The lattice parameter a, formation energy and density of crystals of the Cu3Au type

The table lists the lattice parameter a, formation energy and density of 10 crystals of the Cu3Au type. The values were calculated with revPBE in SIESTA. The column for mean atomic mass is taken from the formula of each crystal. It is not a calculated result.

| crystal | a (Å) | mean atomic mass (u) | formation energy (eV/atom) | density (g/cm³) |
|---|---|---|---|---|
| PdIr3 | 3.90 | 171 | 0.1954 | 19.18 |
| Pd3Ir | 3.93 | 128 | 0.1558 | 13.96 |
| LaPb3 | 5.06 | 190 | -0.4075 | 9.73 |
| CaTl3 | 4.99 | 163 | -0.2151 | 8.75 |
| CaPb3 | 5.05 | 165 | -0.3377 | 8.53 |
| CaBi3 | 5.08 | 167 | -0.3889 | 8.45 |
| CaSn3 | 4.85 | 99 | -0.3558 | 5.77 |
| Al3In | 4.26 | 49 | 0.1758 | 4.19 |
| LuMg3 | 4.64 | 62 | -0.0174 | 4.12 |
| Sr3Ca | 5.79 | 76 | 0.0053 | 2.59 |

Most crystals with a larger lattice parameter a show a lower formation energy. The tendency does not hold for Sr3Ca and CaSn3. The lattice parameter a of Sr3Ca is larger: 5.79 Å against 4.85 Å. But its formation energy is higher: 0.0053 eV/atom against -0.3558 eV/atom. The lattice parameter a of Sr3Ca is 5.79 Å. This is the largest value in the table. The lattice parameter a of PdIr3 is the smallest, at 3.90 Å.